Let's look at 15 crystals that contain germanium. We use GPAW with RPBE to calculate their band gap and effective hole mass, and the table sums them up. We don't relax the structures in these runs. That step uses PBE, a different method, and happens first. The mean atomic mass in the table doesn't come from the calculations. We get it straight from the formula.

| crystal | structure | band gap (eV) | mean atomic mass (u) | hole mass (mₑ) |
|---|---|---|---|---|
| HfSiGe2N4O2 | P1 | 2.96 | 44.0 | 3.828 |
| Li2In2SiGe3O12 | P1 | 2.82 | 34.1 | 2.836 |
| Li2Al2SiGe3O12 | P1 | 3.76 | 25.3 | 2.443 |
| Mg2SiGeO6 | R3 | 4.53 | 24.5 | 2.235 |
| ZrGeO4 | Pmn2_1 | 1.81 | 38.0 | 1.891 |
| GeSnO3 | Amm2 | 1.09 | 47.9 | 1.819 |
| TiGeO4 | Pmn2_1 | 1.62 | 30.7 | 1.795 |
| HfGeO4 | Cmmm | 1.57 | 52.5 | 1.761 |
| Hf2SiGeO8 | Immm | 1.64 | 48.8 | 1.724 |
| Si2GeSnO8 | Pmmm | 1.60 | 31.3 | 1.580 |
| SiGeO4 | Pmn2_1 | 2.61 | 27.5 | 1.349 |
| Si5GeSnC5 | R3 | 1.63 | 32.7 | 0.581 |
| Ge8Sn4Te8SeS3 | P3m1 | 0.58 | 93.8 | 0.148 |
| Ge8Sn4Te8Se3S | P3m1 | 0.56 | 97.7 | 0.135 |
| Si4Ge5Sn | Imm2 | 0.35 | 59.4 | 0.110 |

HfSiGe2N4O2 has the largest effective hole mass in the table, 3.828 mₑ, and Si4Ge5Sn has the smallest, 0.110 mₑ. Band gap and effective hole mass tend to move together here: a larger band gap usually comes with a larger effective hole mass. Not every pair follows it. SiGeO4 has a band gap of 2.61 eV and GeSnO3 one of 1.09 eV, but the effective hole mass of SiGeO4 is 1.349 mₑ, which is smaller than the 1.819 mₑ of GeSnO3. We also see it for Si5GeSnC5 compared with HfGeO4: Si5GeSnC5 has the larger band gap, 1.63 eV to 1.57 eV, while its effective hole mass of 0.581 mₑ is smaller than the 1.761 mₑ we get for HfGeO4. If we split the table, the 11 crystals that contain oxygen average 2.115 mₑ in effective hole mass, while the rest average 0.243 mₑ.